Listed below are 8 crystals of space group Pm-3m that contain silicon. Their transverse speed of sound and Grüneisen parameter were calculated in UPET with PET-OMAD-S.

```
crystal,transverse speed of sound (km/s),Grüneisen parameter at 300 K
Mg8Si3Ge,4.170,1.23
Mg8Si3Sn,3.783,1.38
Mg8SiGe3,3.607,1.51
Co3NiSi8,4.019,1.60
NiIr3Si8,2.326,1.68
CoNi3Si8,3.765,1.80
Ni3IrSi8,3.070,1.80
NiPt3Si8,1.796,1.91
```

Mg8Si3Ge has the highest transverse speed of sound (4.170 km/s), and NiPt3Si8 has the lowest transverse speed of sound (1.796 km/s). Grüneisen parameter tends to fall as transverse speed of sound rises in this table. For CoNi3Si8 the transverse speed of sound is higher than for NiIr3Si8 (3.765 km/s, 2.326 km/s), but the Grüneisen parameter is larger (1.80, 1.68).